The table below lists the substitution energy and density of states near the Fermi level of 18 point defects in crystals that contain tellurium, all calculated with r2SCAN+D3(BJ) in VASP.

| crystal | crystal structure | defect | substitution energy (eV) | DOS within 0.4 eV of the Fermi level (states/eV per atom) |
|---|---|---|---|---|
| Hf3Te2S4 | P3m1 | Nb-doped, cell of 36 atoms | 2.65 | 0.27 |
| Sn2TeSeS2 | Cm | P-doped, cell of 24 atoms | 1.91 | 0.24 |
| ZrHfTe2Se2 | P3m1 | As-doped, cell of 24 atoms | 1.74 | 0.19 |
| Zr3TiTe7Se | P3m1 | Bi-doped, cell of 36 atoms | 1.65 | 0.41 |
| Hf2TeSe2S | P3m1 | As-doped, cell of 24 atoms | 1.01 | 0.19 |
| In3Te4 | R-3m | Ge-doped, cell of 28 atoms | 0.90 | 0.22 |
| WMo2SnTe8 | Pm | As-doped, cell of 24 atoms | 0.51 | 0.43 |
| HfPtTe2Se2 | P3m1 | Sb-doped, cell of 24 atoms | 0.40 | 0.25 |
| Pt4Te7S | P3m1 | Se-doped, cell of 36 atoms | 0.13 | 0.35 |
| Pt3Te4 | R-3m | Se-doped, cell of 28 atoms | 0.12 | 0.31 |
| TiPtTe2Se2 | P-3m1 | Al-doped, cell of 24 atoms | 0.11 | 0.49 |
| Zr3PtTe4S4 | Pm | Br-doped, cell of 24 atoms | −0.04 | 0.22 |
| Hf4TeSe7 | P3m1 | Cl-doped, cell of 36 atoms | −0.31 | 0.24 |
| HfTaTeSe3 | Pm | S-doped, cell of 24 atoms | −0.50 | 0.40 |
| ZrSnTe4 | P-3m1 | Al-doped, cell of 24 atoms | −0.50 | 0.34 |
| ZrTiTe4 | P2/m | S-doped, cell of 24 atoms | −1.08 | 0.37 |
| Hf2TeSeS2 | P3m1 | Cl-doped, cell of 24 atoms | −1.28 | 0.28 |
| ZrHfTeSe3 | P3m1 | S-doped, cell of 24 atoms | −1.35 | 0.11 |

In these crystals, the density of states near the Fermi level does not follow the substitution energy in any clear way. The substitution energy ranges from −1.35 eV for S-doped ZrHfTeSe3 up to 2.65 eV for Nb-doped Hf3Te2S4.

The defects are neutral, and their energies refer to atoms exchanged with the pure elements.